# Bulk moduli in a set of crystals of two elements

Listed here are 10 crystals of two elements with their bulk moduli, calculated at the PBEsol+D3(BJ) level using the unnamed code. The column of mean atomic masses is derived from the formulas alone.

```
crystal           mean atomic mass (u)  bulk modulus (GPa)
NaBr (rock salt)                 51.45                  25
BaS3 (P-42_1m)                   58.38                  47
Al12W (Im-3)                     39.05                 106
TiAl3 (I4/mmm)                   32.20                 121
TiAs (P6_3/mmc)                  61.39                 142
PtAl2 (fluorite)                 83.01                 148
TbN (rock salt)                  86.47                 174
YB6 (CaB6 type)                  21.97                 183
AlB2 (AlB2 type)                 16.20                 194
NbN (rock salt)                  53.46                 352
```

NbN has the highest bulk modulus in the table, at 352 GPa, while NaBr has the lowest, at 25 GPa. The bulk modulus does not follow the mean atomic mass in any evident way here.